Table of lattice parameter a, density of states near the Fermi level and Fermi velocity for crystals of space group Fm-3m that contain tin

This table gives calculated lattice parameter a, density of states near the Fermi level and Fermi velocity for 6 crystals of space group Fm-3m that contain tin. The method is r2SCAN, and the calculations were done in the unnamed plane-wave code. The mean atomic mass is given for reference. It is derived from the formula, not computed.

| crystal | mean atomic mass (u) | a (Å) | DOS within 0.2 eV of the Fermi level (states/eV per atom) | mean Fermi velocity (×10⁵ m/s) |
|---|---|---|---|---|
| Ni3Sn | 73.70 | 5.86 | 0.66 | 5.0 |
| Hf3Sn | 163.55 | 6.99 | 1.48 | 2.3 |
| Ti3Sn | 65.58 | 6.60 | 0.53 | 2.6 |
| Zr3Sn | 98.10 | 7.07 | 1.50 | 2.3 |
| YSn3 | 111.26 | 7.61 | 0.67 | 6.5 |
| Cu3Sn | 77.34 | 6.08 | 0.20 | 12.9 |

In most pairs of crystals, the one with the higher density of states near the Fermi level has the lower Fermi velocity. Not every crystal fits. YSn3 has the higher density of states near the Fermi level (0.67 states/eV per atom, against 0.53 states/eV per atom for Ti3Sn) but the higher Fermi velocity (6.5 ×10⁵ m/s, against 2.6 ×10⁵ m/s).